## Maximum shift of a host atom, defect formation energy and outward shift of the neighbours of titanium vacancies

Each row is one of 14 titanium vacancies. The maximum shift of a host atom, defect formation energy and outward shift of the neighbours come from calculations with PET-OMAD-S. The program was UPET.

```
crystal	crystal structure	defect	max. shift of a host atom (Å)	defect formation energy (eV)	mean outward shift of neighbours (Å)
HfTiB4	P6/mmm	Ti vacancy, cell of 23 atoms	0.016	5.32	-0.014
TiTaC2	P4/mmm	Ti vacancy, cell of 31 atoms	0.053	6.50	0.043
TiTaNb2C4	P4mm	Ti vacancy, cell of 31 atoms	0.056	6.25	0.037
TiTaNbC3	I4mm	Ti vacancy, cell of 29 atoms	0.065	6.23	0.041
Ti3CN2	P-3m1	Ti vacancy (next to 6 N), cell of 23 atoms	0.074	4.70	0.074
Ti3Hg	Pm-3n	Ti vacancy, cell of 31 atoms	0.074	2.09	-0.009
TiNbRu2	P4/mmm	Ti vacancy, cell of 31 atoms	0.082	2.50	0.036
Ti3NbC2	Imm2	Ti vacancy (site 1 of 3), cell of 23 atoms	0.092	4.55	0.065
TiTaCN	R3m	Ti vacancy, cell of 27 atoms	0.113	4.47	0.051
ZrTi4N5	C2/m	Ti vacancy (site 1 of 2), cell of 29 atoms	0.117	3.44	0.078
TiNbAl6	Cmmm	Ti vacancy, cell of 31 atoms	0.135	2.37	-0.018
Ti3Au	Pm-3n	Ti vacancy, cell of 31 atoms	0.152	1.73	-0.013
TiW	P2_1/m	Ti vacancy, cell of 31 atoms	0.200	2.78	-0.027
Ti2Al3Co3	P-4m2	Ti vacancy (next to 8 Al and 4 Co), cell of 31 atoms	0.224	1.54	-0.058
```

On the whole, a crystal with a larger maximum shift of a host atom has a lower defect formation energy. This is a tendency, not a law. The Ti vacancy in ZrTi4N5 and the Ti vacancy in Ti3Hg break the pattern. With 0.117 Å against 0.074 Å, the Ti vacancy in ZrTi4N5 has the larger maximum shift of a host atom. Its defect formation energy of 3.44 eV is higher than the 2.09 eV of the Ti vacancy in Ti3Hg.

Of all the crystals here, the Ti vacancy in TiTaC2 has the highest defect formation energy: 6.50 eV. At the other end sits the Ti vacancy in Ti2Al3Co3, with 1.54 eV. Take the averages. The 4 crystals that contain tantalum come to 5.86 eV in defect formation energy, and the rest to 3.10 eV. We treat neutral defects only. Their energies refer to exchange of atoms with the pure elements.